I ran PBEsol calculations in VASP 6.6.1 for 11 crystals of space group Fm-3m, and the table gives the resulting elastic constant C11 and band gap.

```
crystal   C11 (GPa)  band gap (eV)
K2NaAlF6         98            7.0
KSbF6            42            5.4
Na2MnF6          44            2.4
Cs2GeCl6         18            2.2
Sr2RuH6         107            2.1
Cs2PbCl6         17            1.3
Rb2PdBr6         21            0.4
Li3Bi            42            0.4
K3Bi             16            0.3
Ag3Sn            94            0.0
TiPd7           260            0.0
```

At the upper end of the elastic constant C11 values is TiPd7 with 260 GPa. At the lower end is K3Bi with 16 GPa. I see no clear relation between the elastic constant C11 and the band gap in this table.